## Band gap and electron affinity for a set of films that contain zinc

The table lists the band gap and electron affinity of 7 films that contain zinc. All values were calculated with HSE06+D3(BJ) in VASP. All structures had first been relaxed with r2SCAN.

\begin{tabular}{lrrrr}
\hline
crystal & crystal structure & film & band gap (eV) & electron affinity (eV) \\
\hline
ZnPbO2(010) & P2\_1/m & 5.5 Å & 3.649 & 2.2 \\
ZnSe(11-20) & wurtzite & 8.1 Å & 3.229 & 3.3 \\
InGaZnO4(11-20) & R3m & 8.3 Å & 2.973 & 4.2 \\
ZnHgTeS(11-20) & P3m1 & 4.3 Å & 2.931 & 3.4 \\
MgZnO2(10-10) & R-3m & 3.5 Å & 2.918 & 3.5 \\
ZnCdO2(11-20) & P3m1 & 10.1 Å & 2.019 & 4.6 \\
ZnHgTeSe(11-20) & P3m1 & 8.6 Å & 1.879 & 4.1 \\
\hline
\end{tabular}

The electron affinity is largest for ZnCdO2(11-20), with 4.6 eV. It is smallest for ZnPbO2(010), with 2.2 eV. Crystals with a larger electron affinity mostly have a smaller band gap. There are exceptions. Compare InGaZnO4(11-20) with MgZnO2(10-10). The electron affinity is larger for InGaZnO4(11-20) (4.2 eV) than for MgZnO2(10-10) (3.5 eV). Still, the band gap of InGaZnO4(11-20) is larger, at 2.973 eV against 2.918 eV.